### Band gaps of crystals of space group P4/mmm that contain oxygen

For 9 crystals of space group P4/mmm that contain oxygen, the table reports the band gaps. These are calculated values: GPAW 26.7.0 was used with PW91 throughout. The crystal structures had been relaxed with PBEsol before these calculations were made. The mean atomic mass depends only on the formula and is listed for reference, not as a calculated result.

| crystal | band gap (eV) | mean atomic mass (u) |
|---|---|---|
| HfSnPb2O6 | 2.493 | 80.76 |
| ZrSnPb2O6 | 2.411 | 72.03 |
| Sr2ZrTiO6 | 1.881 | 41.03 |
| TiSnPb2O6 | 1.842 | 67.70 |
| CsLaNb2O7 | 1.633 | 51.78 |
| ZnCuO2 | 0.000 | 40.23 |
| Sr2VGaO6 | 0.000 | 39.19 |
| SrNb2SnO6 | 0.000 | 48.81 |
| La3Al2FeO9 | 0.000 | 44.70 |

- In most cases, a crystal whose band gap is larger also has a mean atomic mass that is higher, although there are exceptions.
- Not every pair follows the trend. Sr2ZrTiO6, whose band gap is larger than that of CsLaNb2O7 (1.881 eV versus 1.633 eV), has a mean atomic mass of 41.03 u, which is lower than the 51.78 u found for CsLaNb2O7.
- If the table is split into the 3 crystals that contain lead and the rest, the mean band gap is 2.249 eV for the first group and 0.586 eV for the second.
- Consider TiSnPb2O6 1.842 eV, ZrSnPb2O6 2.411 eV, HfSnPb2O6 2.493 eV. Here a single element moves down its group, and the band gap goes up with every step.

With PW91, calculated band gaps tend to be smaller than the measured values.